**Crystals of two elements: mean nearest-neighbour distance, density of states near the Fermi level and density**

This table gives calculated values of the mean nearest-neighbour distance, density of states near the Fermi level and density for 7 crystals of two elements, obtained with revPBE+D3(BJ) in GPAW.

```
crystal	structure	mean nearest-neighbour distance (Å)	DOS within 0.2 eV of the Fermi level (states/eV per atom)	density (g/cm³)
SnSe2	P6_3/mmc	2.79	0.394	6.42
GaBi	zinc blende	2.74	0.083	7.32
InAg	P4/mmm	3.01	0.339	9.43
GaAs	rock salt	2.64	0.538	6.50
CdTe	NiAs type	3.00	0.197	7.40
InAs	rock salt	2.81	0.547	7.08
LaHg	CsCl type	3.34	1.395	9.85
```

The density ranges from 6.42 g/cm³ for SnSe2 to 9.85 g/cm³ for LaHg. Crystals with a higher density tend to have a larger mean nearest-neighbour distance. The tendency does not hold for GaBi and SnSe2. The density of GaBi, 7.32 g/cm³, is higher than that of SnSe2, 6.42 g/cm³, but its mean nearest-neighbour distance, 2.74 Å, is smaller than the 2.79 Å of SnSe2.